Results for crystals that contain lead: volume per atom and density

The table below lists the volume per atom and density of 18 crystals that contain lead, calculated with r2SCAN in the unnamed code. The mean atomic mass follows from the chemical formula, so it does not depend on the calculations.

```
crystal         structure  volume per atom (Å³)  mean atomic mass (u)  density (g/cm³)
PbZrO3               Amm2                 14.68                 69.28              7.8
PbP3             P6_3/mmc                 22.05                 75.03              5.6
PbS             NiAs type                 27.00                119.63              7.4
PbO             rock salt                 17.74                111.60             10.4
Pb2P               rutile                 32.08                148.46              7.7
PbO                P4/nmm                 21.13                111.60              8.8
PbSe2              I4/mcm                 27.29                121.71              7.4
PbO              P6_3/mmc                 20.74                111.60              8.9
La3PbC              Pm-3m                 28.78                127.19              7.3
MnPbO3   cubic perovskite                 11.33                 62.03              9.1
PbO2               rutile                 14.12                 79.73              9.4
PbS2               rutile                 26.70                 90.44              5.6
PbS                Cmc2_1                 27.73                119.63              7.2
PbS              P6_3/mmc                 32.40                119.63              6.1
SrPbH4              F-43m                 13.72                 49.81              6.0
PbF2                 Pnma                 15.88                 81.73              8.5
LiPb            CsCl type                 22.22                107.07              8.0
PbSe2              rutile                 30.97                121.71              6.5
```

With 32.40 Å³, the volume per atom of PbS (P6_3/mmc) is the largest in the table. That of MnPbO3, 11.33 Å³, is the smallest. Crystals with a higher mean atomic mass tend to have a larger volume per atom as well. The trend does not hold for PbO (rock salt) and PbP3. Although the mean atomic mass of PbO (rock salt) is higher, at 111.60 u compared with 75.03 u, its volume per atom is smaller: 17.74 Å³ against 22.05 Å³. Likewise, PbO (P4/nmm) has a higher mean atomic mass than PbS2 (111.60 u versus 90.44 u), while its volume per atom is smaller, at 21.13 Å³ against 26.70 Å³. The volume per atom rises steadily along the series PbO2 14.12 Å³, PbS2 26.70 Å³, PbSe2 (rutile) 30.97 Å³, in which one element descends its group of the periodic table.